Calculated effective hole mass, volume per atom, density and formation energy of crystals that contain silicon

For 7 crystals that contain silicon, we calculated the effective hole mass, volume per atom, density and formation energy with r2SCAN, using VASP, and gathered the results in the table.

| crystal | structure | hole mass (mₑ) | volume per atom (Å³) | density (g/cm³) | formation energy (eV/atom) |
|---|---|---|---|---|---|
| Si18GeSn | Cm | 0.2 | 20.872 | 2.8 | 0.05 |
| Si11Ge | P3m1 | 0.2 | 20.303 | 2.6 | 0.02 |
| Be2SiGeAs2P2 | P1 | 0.3 | 18.176 | 3.8 | -0.33 |
| SiGeSn2O8 | P2_1 | 1.6 | 10.264 | 6.3 | -2.06 |
| HfSiGe2Sn4O16 | Fmmm | 1.9 | 10.904 | 6.9 | -2.17 |
| ZrSiGeSnO8 | Pmmm | 2.2 | 10.687 | 5.7 | -2.40 |
| SiGe2SnO8 | C2 | 3.1 | 15.102 | 3.8 | -2.01 |

No crystal in the table exceeds the density of HfSiGe2Sn4O16, at 6.9 g/cm³, and none falls below that of Si11Ge, at 2.6 g/cm³. There is a clear tendency here for a higher formation energy to come with a lower density. The trend does not hold for Si18GeSn and Si11Ge. With 0.05 eV/atom against 0.02 eV/atom, Si18GeSn is the one whose formation energy is higher, but its density is higher (2.8 g/cm³ against 2.6 g/cm³).